The table below lists ionisation energy, electron affinity and band gap for 12 films with (100) faces that contain sulfur. All values were calculated with PBE0@PBE in GPAW. Before these calculations, the structures were relaxed with PBEsol.

| crystal | crystal structure | film | ionisation energy (eV) | electron affinity (eV) | band gap (eV) |
|---|---|---|---|---|---|
| CsCSN(100) | Pnma | 11.9 Å | 6.7 | 0.7 | 5.9 |
| Y3P3S2O10(100) | – | 10 Å, S at the surface | 6.6 | 1.8 | 4.8 |
| Cs2S3(100) | Cmc2_1 | 11.4 Å | 5.3 | 2.0 | 3.3 |
| Li3PS4(100) | I-42m | 5.5 Å | 6.8 | 2.2 | 4.6 |
| LiGaS2(100) | Pna2_1 | 9.8 Å | 7.2 | 2.8 | 4.4 |
| Zn3SeS2(100) | Imm2 | 5.8 Å | 7.0 | 3.0 | 4.1 |
| ZnCd2SeS2(100) | I-4m2 | 8.1 Å | 6.7 | 3.5 | 3.2 |
| AgBiSCl2(100) | Cmcm | 4.0 Å | 7.5 | 3.6 | 3.9 |
| MgZn4S5(100) | I-4 | 12.8 Å | 7.2 | 3.7 | 3.5 |
| ZnCd2S3(100) | C2 | 18.0 Å | 7.1 | 3.8 | 3.3 |
| Pb4TeSe2S(100) | C2/m | 7.1 Å | 5.8 | 4.4 | 1.4 |
| GaInTeS(100) | Pmn2_1 | 8.2 Å | 6.1 | 4.5 | 1.6 |

Electron affinity and band gap mostly move in opposite directions. Where the electron affinity is larger, the band gap is usually smaller. Against this, Zn3SeS2(100) has a larger electron affinity than Cs2S3(100) (3.0 eV against 2.0 eV). Its band gap, 4.1 eV, is larger than that of Cs2S3(100), 3.3 eV. Another exception is MgZn4S5(100) compared with ZnCd2SeS2(100). MgZn4S5(100) has the larger electron affinity, at 3.7 eV against 3.5 eV. Its band gap is nonetheless larger, at 3.5 eV against 3.2 eV for ZnCd2SeS2(100).